### Minimum optical phonon frequency, elastic constant C12 and maximum zone-centre phonon frequency without LO shift across crystals of space group P4/nmm

The table below lists 6 crystals of space group P4/nmm with their minimum optical phonon frequency, elastic constant C12 and maximum zone-centre phonon frequency without LO shift, all calculated with PET-OMAD-S in UPET.

| crystal | min. optical phonon at Γ (cm⁻¹) | C12 (GPa) | max. phonon at Γ, no LO shift (cm⁻¹) |
|---|---|---|---|
| CsCdSb | 38.40 | 6.6 | 135.4 |
| BaZnAsF | 68.45 | 26.6 | 263.1 |
| SrZnAsF | 72.66 | 25.8 | 285.5 |
| CaZnAsF | 80.14 | 24.9 | 302.4 |
| HfSiO | 101.16 | 127.1 | 533.5 |
| TaNbC2 | 101.98 | 262.9 | 622.4 |

Of all entries, TaNbC2 has the highest maximum zone-centre phonon frequency without LO shift (622.4 cm⁻¹), while the maximum zone-centre phonon frequency without LO shift of CsCdSb is lowest (135.4 cm⁻¹). If you rank the rows by maximum zone-centre phonon frequency without LO shift, the minimum optical phonon frequency comes out in the same order with no exceptions. The series CaZnAsF 302.4 cm⁻¹, SrZnAsF 285.5 cm⁻¹, BaZnAsF 263.1 cm⁻¹ changes one element down a group, and the maximum zone-centre phonon frequency without LO shift decreases at every step.